### Calculated bulk modulus and band gap of crystals of four elements

For 6 crystals of four elements, the bulk modulus and band gap were calculated with r2SCAN, using the unnamed code, and the results are collected in the following table. The column of mean atomic mass is obtained from the formula of each crystal rather than from the calculations.

| crystal | mean atomic mass (u) | bulk modulus (GPa) | band gap (eV) |
|---|---|---|---|
| ScAlMgO4 (R3m) | 22.89 | 180 | 5.1 |
| BaScO2F (P4/mmm) | 46.66 | 128 | 3.6 |
| SrLaAlO4 (I4mm) | 45.36 | 161 | 3.5 |
| InGaZnO4 (R3m) | 44.85 | 181 | 1.8 |
| Sr2TaNO3 (Immm) | 59.74 | 147 | 1.1 |
| BaNbO2N (P4/mmm) | 55.25 | 191 | 0.2 |

- The band gap ranges from 0.2 eV for BaNbO2N to 5.1 eV for ScAlMgO4.
- In general, the mean atomic mass decreases as the band gap increases, although the correspondence is not strict.
- BaScO2F departs from this tendency. Its band gap is larger than that of InGaZnO4 (3.6 eV against 1.8 eV), yet its mean atomic mass is higher (46.66 u against 44.85 u).